Listed here are 7 crystals of space group P-6m2 that contain tellurium together with their lattice parameter a and minimum direct gap, each obtained from an r2SCAN calculation in the unnamed code.

```
crystal      a (Å)  minimum direct gap (eV)
Ca3SiTe     4.8286                      0.7
ScZn2Te3Cl  4.2357                      0.9
ScZn2Te3F   3.9799                      1.0
Pb6TeSe5    5.2660                      1.2
La2BeSb2Te  4.7854                      1.2
La2BeAs2Te  4.6507                      1.9
Y2BeAs2Te   4.3834                      1.9
```

The lattice parameter a ranges from 3.9799 Å for ScZn2Te3F to 5.2660 Å for Pb6TeSe5. The minimum direct gap and the lattice parameter a show no clear relation in this table.